This section reports mean nearest-neighbour distance and density of states near the Fermi level of 15 crystals of space group R-3m, computed with PBE in VASP 6.6.1. Mean atomic masses follow from the formula of each crystal and are not results of the calculations.

```
crystal    mean nearest-neighbour distance (Å)  DOS within 0.2 eV of the Fermi level (states/eV per atom)  mean atomic mass (u)
CeZr                                      3.28                                                        2.5                 115.7
Ta2Co3Ag                                  2.58                                                        1.3                 107.8
LiEuO2                                    1.93                                                        1.0                  47.7
Mo4Te3                                    2.67                                                        0.8                 109.5
Pd6GeBi                                   2.65                                                        0.6                 115.0
TiMoN2                                    2.12                                                        0.6                  43.0
AlW                                       2.79                                                        0.6                 105.4
Al4NiRu                                   2.49                                                        0.6                  44.6
Nb5CN4                                    2.20                                                        0.5                  53.3
MgHg                                      2.98                                                        0.4                 112.4
In2Au3Pd3                                 2.78                                                        0.4                 142.5
ZnSnTe2                                   2.99                                                        0.3                 109.8
CuAu4                                     2.78                                                        0.3                 170.3
Zr5Al2C3                                  2.44                                                        0.3                  54.6
AlInTe2                                   2.98                                                        0.2                  99.3
```

Of the crystals listed, CeZr has the largest mean nearest-neighbour distance, at 3.28 Å, and LiEuO2 the smallest, at 1.93 Å. In general, the mean nearest-neighbour distance is larger where the mean atomic mass is higher. The relation is a tendency, not a rule. Pd6GeBi and AlInTe2 do not follow this tendency. Pd6GeBi has the higher mean atomic mass (115.0 u against 99.3 u), but its mean nearest-neighbour distance (2.65 Å) is smaller than that of AlInTe2 (2.98 Å). One more exception is given by CuAu4 and ZnSnTe2. Although the mean atomic mass of CuAu4 is higher (170.3 u compared with 109.8 u), the mean nearest-neighbour distance of CuAu4 is smaller (2.78 Å compared with 2.99 Å).